## Table of mean nearest-neighbour distance, energy above the bulk and minimum direct gap for sheets that contain selenium

For each of 13 sheets that contain selenium, the table gives mean nearest-neighbour distance, energy above the bulk and minimum direct gap. Values are results of rVV10 calculations carried out with the unnamed code.

```
crystal              form  mean nearest-neighbour distance (Å)  energy above the bulk (J/m²)  minimum direct gap (eV)
Cd2AsPSe6        4 layers                               2.4132                           0.4                     0.82
GaSe             3 layers                               2.4954                           0.3                     0.87
W2Mo3Se7S3   single layer                               2.5040                           0.5                     1.48
Ge3SnSe2S2       2 layers                               2.5400                           0.6                     1.28
Th2SeS5          2 layers                               2.5440                           0.3                     1.76
Ga2TeSe      single layer                               2.5482                           0.3                     1.06
PtSe2        single layer                               2.5577                           0.5                     1.44
PtSnSe4      single layer                               2.6006                           0.5                     1.10
CdSnSeS      single layer                               2.6361                           0.4                     0.97
BiSe2            3 layers                               2.6501                           0.6                     0.78
GeSnSe2      single layer                               2.6577                           0.5                     1.20
InSe             2 layers                               2.6977                           0.3                     0.84
PbAs2Te2Se2  single layer                               2.9094                           0.4                     0.95
```

In these data the minimum direct gap is not a useful indicator of the mean nearest-neighbour distance. Averaged over the 4 crystals that contain sulfur, the minimum direct gap is 1.37 eV, against 1.01 eV for the remaining crystals. Of the crystals listed, Th2SeS5 has the largest minimum direct gap, at 1.76 eV, and BiSe2 the smallest, at 0.78 eV.